For 11 crystals that contain tellurium, the band gaps given below were calculated with evGW0@PBEsol, using VASP. These calculations used structures relaxed in advance with r2SCAN. The mean atomic mass given in the table derives from the formula alone.

\begin{tabular}{lrr}
\hline
crystal & mean atomic mass (u) & band gap (eV) \\
\hline
Ge3Te2Se (P-3m1) & 92.01 & 0.294 \\
Pb3Te2Se (P-3m1) & 159.30 & 1.020 \\
ZnTe (P6\_422) & 96.49 & 1.196 \\
ZnTe (zinc blende) & 96.49 & 2.326 \\
ZnTe (wurtzite) & 96.49 & 2.342 \\
TeO3 (R-3c) & 43.90 & 3.325 \\
Ga2TeS2 (I4\_1md) & 66.23 & 3.453 \\
AlGa3Te2S4 (Cm) & 61.96 & 3.457 \\
Al3GaTe2S4 (Cm) & 53.41 & 3.473 \\
AlGaTeS2 (Cc) & 57.69 & 3.480 \\
Al2TeS2 (I4\_1md) & 49.14 & 4.119 \\
\hline
\end{tabular}

The mean atomic mass tends to fall as the band gap rises across the table. Contrary to this tendency, the mean atomic mass of AlGaTeS2 (57.69 u) is higher than that of TeO3 (43.90 u), even though the band gap of AlGaTeS2 (3.480 eV) is larger than that of TeO3 (3.325 eV). Another exception concerns ZnTe (P6_422) and Ge3Te2Se. The band gap of ZnTe (P6_422), 1.196 eV, is larger than that of Ge3Te2Se, 0.294 eV, yet the mean atomic mass of ZnTe (P6_422), 96.49 u, is higher than that of Ge3Te2Se, 92.01 u. The 5 crystals in the table that contain sulfur differ in mean band gap from the others: 3.596 eV compared with 1.750 eV. The band gap is largest for Al2TeS2, at 4.119 eV, and smallest for Ge3Te2Se, at 0.294 eV. Whether each of these crystals can be prepared is not determined by such calculations. Some are known only as theoretical structures.